None of the numbers in this table were measured. They are the degree of spin polarisation near the Fermi level, density and mean nearest-neighbour distance of 10 crystals that contain tellurium, computed with LDA in CP2K. Only the mean atomic mass does not come from the calculations, since it is determined by the formula.

\begin{tabular}{lrrrrr}
\hline
crystal & structure & degree of spin polarisation (\%) & density (g/cm³) & mean nearest-neighbour distance (Å) & mean atomic mass (u) \\
\hline
MnZnTe2 & P-3m1 & 2 & 6.923 & 2.8197 & 94 \\
MnCoTe & half-Heusler & 100 & 8.435 & 2.4900 & 80 \\
MnTe & rock salt & 29 & 6.944 & 2.7947 & 91 \\
Fe4Te3S & Amm2 & 6 & 6.837 & 2.3704 & 80 \\
VMoTe2Se2 & P3m1 & 32 & 7.126 & 2.5535 & 93 \\
Cr2AlCuTe6 & R3 & 28 & 6.811 & 2.6700 & 96 \\
Cr2Te3 & R-3 & 46 & 7.095 & 2.6751 & 97 \\
MnFeTeSe & Pmm2 & 27 & 6.948 & 2.4045 & 79 \\
CrPTe3 & C2/m & 1 & 5.972 & 2.5396 & 93 \\
MnFeTe2 & P-4m2 & 40 & 7.298 & 2.5455 & 91 \\
\hline
\end{tabular}

The degree of spin polarisation near the Fermi level ranges from 1 % for CrPTe3 up to 100 % for MnCoTe. Crystals with a higher degree of spin polarisation near the Fermi level tend to have a higher density as well. One exception is Cr2AlCuTe6. Its degree of spin polarisation near the Fermi level of 28 % is higher than the 2 % of MnZnTe2, but its density, at 6.811 g/cm³, is lower than that of MnZnTe2, at 6.923 g/cm³.